Calculated electronic permittivity, volume per atom and static permittivity of crystals of two elements

Using VASP with PBE, the electronic permittivity, volume per atom and static permittivity were calculated for 11 crystals of two elements, and the results are gathered in the table.

| crystal | electronic relative permittivity | volume per atom (Å³) | static relative permittivity |
|---|---|---|---|
| BaI2 (fluorite) | 3.772 | 48.360 | 9 |
| SiO2 (P2_13) | 2.185 | 15.787 | 4 |
| CsCl (CsCl type) | 2.740 | 37.206 | 10 |
| KBr (CsCl type) | 2.818 | 32.990 | 10 |
| BaC2 (I4/mmm) | 3.474 | 23.540 | 12 |
| Si9Sn (I-4) | 14.056 | 21.674 | 14 |
| SiO2 (P4_2/mnm) | 3.469 | 8.046 | 12 |
| GeO2 (Pbcn) | 4.720 | 9.546 | 15 |
| SiO2 (Fd-3m) | 2.075 | 17.308 | 4 |
| Sc2O3 (P6/mmm) | 4.077 | 15.024 | 15 |
| Sc2O3 (P-3m1) | 5.153 | 11.276 | 31 |

Broadly, crystals with a higher electronic permittivity also tend to have a higher static permittivity. Not every crystal follows this pattern. Compare BaI2 and SiO2 (P4_2/mnm), whose electronic permittivity values are 3.772 and 3.469, respectively. Although the electronic permittivity of BaI2 is higher, its static permittivity (9) is lower than that of SiO2 (P4_2/mnm) (12).